Listed below are the change in volume per atom and substitution energy of 10 point defects in crystals that contain tantalum, each computed at the PET-OMat-S level with UPET 0.3.1.

| crystal | crystal structure | defect | change in volume (%) | substitution energy (eV) |
|---|---|---|---|---|
| ZrTa4C5 | R-3m | N-doped, cell of 40 atoms | -0.252 | -1.323 |
| TaCo2 | cubic Laves | Ni-doped, cell of 24 atoms | 0.092 | -0.032 |
| HfTaNbC3 | P-3m1 | Ti-doped, cell of 36 atoms | -0.966 | 0.394 |
| TaIrSi | Pnma | Ru-doped, cell of 24 atoms | -0.085 | 0.400 |
| TaVC2 | I4_1/amd | Mo-doped, cell of 32 atoms | -0.517 | 1.246 |
| TaSiC2 | P6_3mc | Fe-doped, cell of 32 atoms | 0.252 | 1.447 |
| LiTaO3 | R3c | Ti-doped, cell of 40 atoms | -0.050 | 1.593 |
| TaNbC2 | P-3m1 | Bi-doped, cell of 32 atoms | 2.845 | 6.324 |
| TaNO | P2_1/c | Sb-doped, cell of 48 atoms | 3.620 | 8.893 |
| Ta2O5 | C2/c | Cd-doped, cell of 28 atoms | 3.677 | 11.809 |

Among these crystals, the change in volume per atom reached its maximum of 3.677 % for Cd-doped Ta2O5 and its minimum of -0.966 % for Ti-doped HfTaNbC3. On the whole, the change in volume per atom and the substitution energy rose together: crystals whose change in volume per atom was larger mostly also had a higher substitution energy. An exception was Ni-doped TaCo2, whose change in volume per atom of 0.092 % exceeded the -0.517 % of Mo-doped TaVC2, while its substitution energy of -0.032 eV was lower than the 1.246 eV of Mo-doped TaVC2. An additional deviation was observed between N-doped ZrTa4C5 and Ti-doped HfTaNbC3. Compared with Ti-doped HfTaNbC3, N-doped ZrTa4C5 showed a larger change in volume per atom (-0.252 % against -0.966 %), while its substitution energy was lower (-1.323 eV against 0.394 eV). The 3 crystals that contain oxygen had a mean change in volume per atom of 2.416 %, compared with 0.196 % for the remainder. Each defect was neutral, and its energy was computed for atoms exchanged with the pure elements.